## Calculated band gaps, crystals that contain iodine

Runs in GPAW with LDA gave the band gaps of the 8 crystals that contain iodine listed in the table. Before these runs, the structures had been relaxed using PBE+D3(BJ). The mean atomic mass in the table was not calculated in these runs. It follows from the formula. Band gaps from LDA are usually smaller than measured ones.

| crystal | structure | mean atomic mass (u) | band gap (eV) |
|---|---|---|---|
| BiSbI6 | R3 | 136.5 | 2.03 |
| PbI2 | P3m1 | 153.7 | 2.02 |
| AsI3 | R-3 | 113.9 | 1.92 |
| ZrI4 | P2/c | 119.8 | 1.64 |
| InSbI6 | R3 | 124.7 | 1.30 |
| MgI2 | P4/mmm | 92.7 | 0.00 |
| NbPI | P3m1 | 83.6 | 0.00 |
| OsI2Cl2 | Cmmm | 103.0 | 0.00 |

Crystals with a higher mean atomic mass mostly had a larger band gap as well. Against this tendency, the band gap of InSbI6 (1.30 eV) was smaller than that of AsI3 (1.92 eV), even though InSbI6 had the higher mean atomic mass (124.7 u against 113.9 u).